**Debye temperature and volume per atom of crystals that contain zirconium, a worked exercise**

The Debye temperature and volume per atom of 9 crystals that contain zirconium appear in the table that follows. They come from calculations with PBEsol, carried out in VASP 6.6.1.

```
crystal       structure  elastic Debye temperature (K)  volume per atom (Å³)
Zr2CN              Pmmn                            724                  12.3
BaSrZrTiO6         Pmm2                            541                  13.5
Ba2ZrTiO6          P4mm                            538                  13.8
Ba2ZrSnO6        P4/mmm                            514                  14.4
Lu2Zr2O7          Fd-3m                            492                  12.4
Ba2ZrTaO6         Fm-3m                            482                  14.2
ZrTaSi             Ima2                            444                  17.2
ZrInNi2         Heusler                            353                  15.1
ZrW2        cubic Laves                            322                  18.2
```

The volume per atom is largest for ZrW2 (18.2 Å³) and smallest for Zr2CN (12.3 Å³). The Debye temperature and the volume per atom broadly move in opposite directions: the crystals with a higher Debye temperature are, for the most part, those with a smaller volume per atom.

Compare Ba2ZrTiO6 with Lu2Zr2O7: Ba2ZrTiO6 has the higher Debye temperature, 538 K as against 492 K, and yet its volume per atom (13.8 Å³) is larger than that of Lu2Zr2O7 (12.4 Å³). The 5 crystals that contain oxygen have a mean volume per atom of 13.7 Å³, while the others average 15.7 Å³.